We calculate the mean nearest-neighbour distance and density of 9 crystals that contain sodium with PET-OMat-S in UPET and collect the values in the table below. The mean atomic mass is not a result of the calculations but follows from the formula.

```
crystal,mean nearest-neighbour distance (Å),density (g/cm³),mean atomic mass (u)
NaLaSe2 (R-3m),3.05,4.6,80.0
NaCu4Se4 (P-3m1),2.48,5.5,65.9
NaCrSe2 (C2/m),2.68,4.6,58.2
NaLiTaNbO6 (R3),1.98,5.6,40.0
NaLiGe4N6 (Cm),1.90,4.7,33.7
NaNbO3 (R3m),2.03,4.2,32.8
Na2Li2SeS3 (P3m1),2.51,2.4,29.4
NaLiS (half-Heusler),2.68,1.7,20.7
NaLiB2O4 (I-4),1.65,3.0,14.4
```

- NaLiTaNbO6 has the highest density in the table, 5.6 g/cm³, and NaLiS the lowest, 1.7 g/cm³.
- Crystals with a higher density mostly have a higher mean atomic mass as well.
- NaLiTaNbO6 and NaLaSe2 go against this tendency: NaLiTaNbO6 has the higher density (5.6 g/cm³ against 4.6 g/cm³), yet its mean atomic mass is lower (40.0 u against 80.0 u).
- NaLaSe2 has heavier atoms than NaLiTaNbO6, yet it is less dense. The reason is the larger volume per atom of NaLaSe2, 28.971 Å³ compared with 11.854 Å³, and density is mass per volume.
- Crystals that contain lithium (5 of them) reach a mean density of 3.5 g/cm³, against 4.7 g/cm³ for the rest.

Whether every one of these crystals can be made remains open, since calculations of this kind do not show it. Some exist only on paper.